**Calculated volume per atom, Young's modulus and formation energy for a set of crystals of space group I4/mmm**

The following table reports calculated values of the volume per atom, Young's modulus and formation energy for 14 crystals of space group I4/mmm, obtained at the PET-OMat-S level in UPET.

```
crystal      volume per atom (Å³)  Young's modulus (GPa)  formation energy (eV/atom)
NbV4C5                      9.595                  455.9                     -0.4345
Sc4InN5                    11.848                  314.4                     -1.5011
NbW4C5                     10.709                  314.1                      0.0948
Hf2RuN3                    11.245                  300.1                     -1.1424
Ta3Nb4N7                   10.968                  283.6                     -0.9838
Mn2FeCoNi12                11.113                  234.3                     -0.0807
Ta4AlCo8Ag3                13.549                  195.9                     -0.0233
Al2CoNi                    11.858                  178.2                     -0.6075
TiMo2                      15.843                  162.1                     -0.1459
NiMo2                      14.262                  136.8                      0.2099
TiZn2                      15.234                  126.2                     -0.1871
CuPdSn                     17.144                   93.5                     -0.2693
TaAl2Ni                    14.851                   77.3                     -0.0974
Ba2HfTe4                   38.945                   40.3                     -1.2830
```

- At one end of the range of volumes per atom stands Ba2HfTe4 with 38.945 Å³, at the other NbV4C5 with 9.595 Å³.
- On the whole, the volume per atom and the Young's modulus move in opposite directions: where the volume per atom is larger, the Young's modulus is usually lower.
- One departure from the trend concerns Sc4InN5 and Ta3Nb4N7. Although the volume per atom of Sc4InN5 is larger, at 11.848 Å³ compared with 10.968 Å³, its Young's modulus is higher, 314.4 GPa against 283.6 GPa.
- A further exception is found in TiMo2 and TaAl2Ni: TiMo2 has the larger volume per atom (15.843 Å³ against 14.851 Å³), yet its Young's modulus of 162.1 GPa is higher than the 77.3 GPa of TaAl2Ni.